I calculated the distance to the site's neighbours and change in volume per atom for 11 point defects in crystals that contain vanadium with MACE-MPA-0, using MACE, and list the results below.

| crystal | crystal structure | defect | mean distance to neighbours (Å) | change in volume (%) |
|---|---|---|---|---|
| NbVO5 | Cc | 5% N | 1.92 | 0.132 |
| Zr3VC4 | Pm-3m | Ti-doped, cell of 32 atoms | 2.35 | 0.707 |
| V3Si | Pm-3n | Nb-doped, cell of 32 atoms | 2.78 | 1.762 |
| VCu3Se4 | P-43m | 6.25% As | 2.39 | -0.101 |
| ZrV2 | cubic Laves | 12.5% Hf | 3.07 | -0.300 |
| VInO4 | Cmcm | 16.7% Sn | 2.11 | -1.191 |
| V2N3 | P-3m1 | Ni-doped, cell of 35 atoms | 2.12 | 0.322 |
| V6Ni16Si7 | Fm-3m | Ge-doped, cell of 29 atoms | 2.28 | 1.114 |
| ScVO4 | I4_1/amd | S-doped, cell of 36 atoms | 2.11 | 4.003 |
| TaVC | P3m1 | N-doped, cell of 27 atoms | 2.11 | -0.444 |
| V3Sn | Pm-3n | Ti-doped, cell of 32 atoms | 2.90 | 0.559 |

S-doped ScVO4 has the largest change in volume per atom in the table, at 4.003 %, and VInO4 with 16.7% Sn the smallest, at -1.191 %. For these crystals, change in volume per atom and distance to the site's neighbours appear unrelated.